Computed volume per atom, band gap and density for a set of crystals of four elements

Calculations with revTPSS in VASP give the volume per atom, band gap and density of the 10 crystals of four elements listed below. No calculation enters the mean atomic mass, which is fixed by the formula of each crystal.

```
crystal             volume per atom (Å³)  band gap (eV)  density (g/cm³)  mean atomic mass (u)
GeSnSeS (P3m1)                      23.9           0.00            5.246                  75.6
MgZn2Hg2S5 (Imm2)                   22.7           1.14            5.234                  71.7
AlGaSbN (P-6m2)                     20.2           0.00            4.783                  58.1
TiTaAlMo (F-43m)                    16.1           0.00            9.070                  87.9
Na2SnPbO4 (P-6m2)                   16.1           0.00            5.633                  54.5
TiTaNbAl5 (P4/mmm)                  16.0           0.00            5.909                  57.1
HfTaSiC (R3m)                       14.5           0.00           11.444                  99.9
Co2Pt2SiGe3 (Pm)                    14.0           0.00           11.148                  94.3
FeRe2SnC (P4/mmm)                   13.2           0.00           14.101                 111.8
Na2TaNbO6 (Fm-3m)                   12.5           1.98            5.533                  41.6
```

The highest density belongs to FeRe2SnC (14.101 g/cm³), the lowest density to AlGaSbN (4.783 g/cm³). There is a tendency for the density to be higher in crystals whose mean atomic mass is higher. GeSnSeS and TiTaNbAl5 go against the tendency. With 75.6 u against 57.1 u, the mean atomic mass of GeSnSeS is higher, while its density, 5.246 g/cm³, is lower than that of TiTaNbAl5, 5.909 g/cm³. Volume per atom: 23.9 Å³ for GeSnSeS, 16.0 Å³ for TiTaNbAl5. This explains why GeSnSeS is less dense than TiTaNbAl5 even with the heavier atoms, because density is mass per atom divided by volume per atom. Another exception: MgZn2Hg2S5 has a higher mean atomic mass than Na2SnPbO4 (71.7 u against 54.5 u), yet its density is lower, 5.234 g/cm³ compared with 5.633 g/cm³. MgZn2Hg2S5 is less dense than Na2SnPbO4 although its atoms are heavier. The reason is volume: each atom of MgZn2Hg2S5 takes up 22.7 Å³, against 16.1 Å³ for Na2SnPbO4. Density is mean atomic mass over volume per atom, so the extra room outweighs the extra mass.